### Crystals of three elements compared by effective hole mass and band gap

We take 18 crystals of three elements and compare their effective hole mass and band gap, calculated with LDA using GPAW. Structure relaxation was done first, with rev-vdW-DF2, and the values here build on those structures.

| crystal | structure | hole mass (mₑ) | band gap (eV) |
|---|---|---|---|
| Mo4Te7S | Cm | 3.0 | 0.520 |
| CdSnF4 | R-3m | 2.7 | 2.055 |
| MoTeSe | Pmmn | 1.5 | 0.715 |
| SnPbCl4 | P2/m | 1.2 | 2.038 |
| MoTeSe | P-3m1 | 1.2 | 0.396 |
| PtSnS4 | P-3m1 | 1.2 | 0.484 |
| ZnSn3O4 | P4mm | 0.9 | 1.185 |
| MgGeO2 | Pnma | 0.9 | 1.197 |
| CdPb3O4 | P4mm | 0.9 | 1.269 |
| ZnGeO2 | C2/m | 0.8 | 0.827 |
| WMo3S8 | P-6m2 | 0.8 | 0.797 |
| W2Te3Se | P-3m1 | 0.7 | 0.563 |
| Sc2Ge2S5 | P-3m1 | 0.6 | 0.887 |
| GeSiO3 | R-3 | 0.6 | 2.762 |
| HgPbSe2 | P3m1 | 0.5 | 0.325 |
| Tl2ICl | Amm2 | 0.4 | 1.466 |
| Zr2SeS3 | P3m1 | 0.3 | 0.404 |
| Sn2H2Se | C2/m | 0.3 | 0.379 |

Sorting by effective hole mass does not put the band gap in any recognisable order. The 4 crystals that contain molybdenum have a mean effective hole mass of 1.6 mₑ. For the others it is 0.9 mₑ.

Calculated with LDA, band gaps are usually smaller than what is measured.